## Formation energy, volume per atom and density: calculated values for crystals that contain selenium

The 11 crystals that contain selenium in this table are compared by formation energy, volume per atom and density. The calculations used PBE+D3(BJ) and were run in GPAW. The mean atomic mass is not a calculated result. It follows directly from the chemical formula.

```
crystal,structure,formation energy (eV/atom),volume per atom (Å³),density (g/cm³),mean atomic mass (u)
SeS,P1,-0.02,23.445,3.93,55.52
Pt2Se3S,C2/m,-0.38,19.165,9.52,109.86
PtSeS,P-3m1,-0.40,18.464,9.18,102.04
TiPt3Te4Se4,P3m1,-0.45,22.261,9.07,121.62
Ga2SeS,Cm,-0.64,23.187,4.48,62.62
W2Se3S,C2/m,-0.66,19.204,9.18,106.11
MgHgSe2,P6_3mc,-0.69,27.647,5.75,95.71
ReMo2SeS5,Cm,-0.76,17.375,6.56,68.60
Nb4FeSe8,C2/m,-0.83,18.946,7.14,81.48
HfSnSe4,P-3m1,-0.85,24.992,6.79,102.18
Ti3SeS5,P3m1,-1.38,18.348,3.85,42.54
```

No crystal in the table exceeds the volume per atom of MgHgSe2, which is 27.647 Å³, and none falls below that of ReMo2SeS5, which is 17.375 Å³. The table shows no clear relation between formation energy and volume per atom. Averaged over the 7 crystals that contain sulfur, the volume per atom is 19.884 Å³, compared with 23.462 Å³ for the rest.